Below are 14 crystals of space group F-43m. We calculated their band gaps with TPSS, using VASP. We did not relax the structures with the same method. The relaxation was done before, with PBE. The mean atomic mass does not come from the calculations. You can get it from the formula alone.

```
crystal,mean atomic mass (u),band gap (eV)
ZrHfW4,167.51,0.000
Ga8Sb7As,92.81,0.000
FeCoNi2,58.04,0.000
LiInIr4O8,72.76,0.000
K2InTl,99.35,0.000
Ga8AsP7,53.10,1.473
CsRbSnBr6,90.72,1.583
HgSO4,49.44,1.694
BaSrHfTiO6,54.73,2.487
CsRbSnCl6,61.09,2.855
SnSiO4,35.13,3.029
TiSiO4,23.32,4.070
HfSiO4,45.10,5.111
ZrSiO4,30.55,5.280
```

Going down a group gives this series: TiSiO4 4.070 eV, ZrSiO4 5.280 eV, HfSiO4 5.111 eV. The band gap shows no steady rise or fall. As a rule, a higher mean atomic mass comes with a smaller band gap. There may be exceptions. The trend is not strict. For CsRbSnBr6 the mean atomic mass is 90.72 u, for FeCoNi2 it is 58.04 u. So CsRbSnBr6 has the higher mean atomic mass. But the band gap of CsRbSnBr6 (1.583 eV) is larger than that of FeCoNi2 (0.000 eV).